In this example we consider 8 point defects in crystals that contain oxygen. For each of them the change in volume per atom and distance to the site's neighbours were calculated at the LDA level using CP2K, and the results are collected in the following table.

| crystal | crystal structure | defect | change in volume (%) | mean distance to neighbours (Å) |
|---|---|---|---|---|
| Al3InO6 | R3 | Sn-doped, cell of 40 atoms | 3.813 | 2.04 |
| ZnO | zinc blende | 3.7% Pb | 2.141 | 2.24 |
| Al4CO4 | Cmc2_1 | 12.5% Pb | 5.191 | 2.25 |
| GeSn3O8 | P2 | Ti-doped, cell of 24 atoms | -1.842 | 1.95 |
| CdO | zinc blende | 6.25% Y | 0.643 | 2.12 |
| ZnCdO2 | P3m1 | 11.1% In | 0.015 | 2.06 |
| MgZn2O3 | P3m1 | 16.7% N | 0.201 | 1.98 |
| MgZn3Cd4O8 | Pm | 12.5% Ga | -1.620 | 1.88 |

When we compare change in volume per atom and distance to the site's neighbours, we find that the two tend to rise together: a larger change in volume per atom mostly goes with a larger distance to the site's neighbours. Not every crystal fits this picture. For Sn-doped Al3InO6 the change in volume per atom is 3.813 %, which is larger than the 0.643 % of CdO with 6.25% Y, but for CdO with 6.25% Y the distance to the site's neighbours is 2.12 Å, and that of Sn-doped Al3InO6, 2.04 Å, is smaller. Among these crystals, the distance to the site's neighbours is largest for Al4CO4 with 12.5% Pb and smallest for MgZn3Cd4O8 with 12.5% Ga, with values of 2.25 Å and 1.88 Å respectively.